Calculations with PBEsol in Quantum ESPRESSO 7.5 give the change in volume per atom and distance to the site's neighbours listed below for 6 point defects in crystals that contain arsenic.

| crystal | crystal structure | defect | change in volume (%) | mean distance to neighbours (Å) |
|---|---|---|---|---|
| LaAs | rock salt | 25% Sn | 4.4 | 3.10 |
| Nb2AsP | Cm | 8.33% Hf | 1.0 | 2.61 |
| Ga3As2P | Pmm2 | S-doped, cell of 24 atoms | 0.8 | 2.46 |
| NbAs | I4_1md | 5.56% Mo | −0.5 | 2.58 |
| SrAl2InAs | P3m1 | P-doped, cell of 30 atoms | −0.8 | 2.57 |
| InAs | zinc blende | 12.5% Si | −2.1 | 2.47 |

The change in volume per atom broadly follows the distance to the site's neighbours: where the distance to the site's neighbours is larger, the change in volume per atom is mostly larger too. An exception is found in P-doped SrAl2InAs and S-doped Ga3As2P: although the distance to the site's neighbours of P-doped SrAl2InAs is larger (2.57 Å against 2.46 Å), its change in volume per atom is smaller than that of S-doped Ga3As2P (−0.8 % against 0.8 %). Although the distance to the site's neighbours of S-doped Ga3As2P (2.46 Å) is close to that of InAs with 12.5% Si (2.47 Å), their change in volume per atom differs clearly: 0.8 % against −2.1 %.